**Density and maximum zone-centre phonon frequency without LO shift across a set of crystals that contain platinum**

For 8 crystals that contain platinum, the table gives the density and maximum zone-centre phonon frequency without LO shift obtained from PET-OMAD-S calculations in UPET. Mean atomic masses in the table follow directly from the formulas and are not results of the calculations.

| crystal | mean atomic mass (u) | density (g/cm³) | max. phonon at Γ, no LO shift (cm⁻¹) |
|---|---|---|---|
| Pt2Ge3 (P-3m1) | 121.6 | 11.54 | 192 |
| Zr4ZnPt (C2/m) | 104.2 | 8.86 | 221 |
| ZrPtSn2Se8 (C2/m) | 96.3 | 6.43 | 231 |
| Nb2PtIrMo4 (Pm) | 119.6 | 12.66 | 278 |
| K2Pt (antifluorite) | 91.1 | 4.34 | 118 |
| MgPt2 (cubic Laves) | 138.2 | 13.59 | 277 |
| CoPtO2 (R-3m) | 71.5 | 11.79 | 709 |
| LiPt (WC type) | 101.0 | 12.49 | 444 |

At 709 cm⁻¹, the maximum zone-centre phonon frequency without LO shift of CoPtO2 is the highest in the set. That of K2Pt, 118 cm⁻¹, is the lowest. Taken over the whole table, a higher maximum zone-centre phonon frequency without LO shift is mostly found together with a higher density.

The tendency does not hold for MgPt2 and CoPtO2. Of the two, MgPt2 has the higher density (13.59 g/cm³ against 11.79 g/cm³), while its maximum zone-centre phonon frequency without LO shift is lower: 277 cm⁻¹ against 709 cm⁻¹. Also at odds with the tendency are Pt2Ge3 and ZrPtSn2Se8. With 11.54 g/cm³ against 6.43 g/cm³, Pt2Ge3 has the higher density, while its maximum zone-centre phonon frequency without LO shift is lower (192 cm⁻¹ compared with 231 cm⁻¹ for ZrPtSn2Se8).